**Overview of lattice parameters a in crystals of space group I-42m that contain selenium**

We ran PBEsol calculations in Quantum ESPRESSO 7.5 for 7 crystals of space group I-42m that contain selenium, and the table shows the resulting lattice parameters a. Mean atomic masses are taken from the formulas and are not part of the calculated output.

| crystal | a (Å) | mean atomic mass (u) |
|---|---|---|
| MgAu2GeSe4 | 5.893 | 100.8 |
| Cu2HgSnSe4 | 5.818 | 95.3 |
| CdCu2SnSe4 | 5.807 | 84.3 |
| Cu2HgSiSe4 | 5.711 | 84.0 |
| Cu2ZnSnSe4 | 5.663 | 78.4 |
| ZnCu2GeSe4 | 5.556 | 72.6 |
| MgCu2GeSe4 | 5.700 | 67.5 |

As a rule of thumb for this set, the higher the mean atomic mass, the larger the lattice parameter a, with some exceptions. An example that goes the other way: the mean atomic mass of Cu2ZnSnSe4 (78.4 u) is higher than that of MgCu2GeSe4 (67.5 u), and still Cu2ZnSnSe4 has a smaller lattice parameter a, 5.663 Å compared with 5.700 Å. Of all entries, ZnCu2GeSe4 has the smallest lattice parameter a and MgAu2GeSe4 the largest, at 5.556 Å and 5.893 Å respectively.

Whether every crystal here can be made is beyond what these calculations show. Some exist only as computed structures.